## Films that contain oxygen: calculated ionisation energy, minimum direct gap and electron affinity

Listed below are 7 films that contain oxygen together with their ionisation energy, minimum direct gap and electron affinity. These values were obtained from calculations with vdW-DF3-opt1 performed in Quantum ESPRESSO 7.5. These calculations were performed on structures relaxed in advance with HSE06.

```
crystal        crystal structure    film  ionisation energy (eV)  minimum direct gap (eV)  electron affinity (eV)
Zn2GaNO2(100)             Cmc2_1   4.8 Å                    5.65                      1.6                    4.09
HfGeO4(101)               I4_1/a  13.2 Å                    6.37                      3.4                    3.05
MgTiO3(11-20)                R3c   5.1 Å                    6.87                      3.5                    3.43
TiO2(110)                   Pbcn  10.5 Å                    7.45                      2.7                    4.76
InBiO3(11-20)                R3c  11.7 Å                    6.33                      2.5                    3.90
Bi2SO2(001)                 Pnnm   5.7 Å                    5.10                      0.2                    4.94
Pb3O4(100)                  Pbam  17.0 Å                    6.22                      1.6                    4.88
```

Of the crystals in the table, Bi2SO2(001) had the largest electron affinity, at 4.94 eV, and HfGeO4(101) the smallest, at 3.05 eV. The minimum direct gap and the electron affinity tended to move in opposite directions: where the minimum direct gap was larger, the electron affinity was usually smaller. An exception to this tendency was MgTiO3(11-20): its minimum direct gap was larger than that of HfGeO4(101) (3.5 eV against 3.4 eV), yet its electron affinity was larger (3.43 eV against 3.05 eV).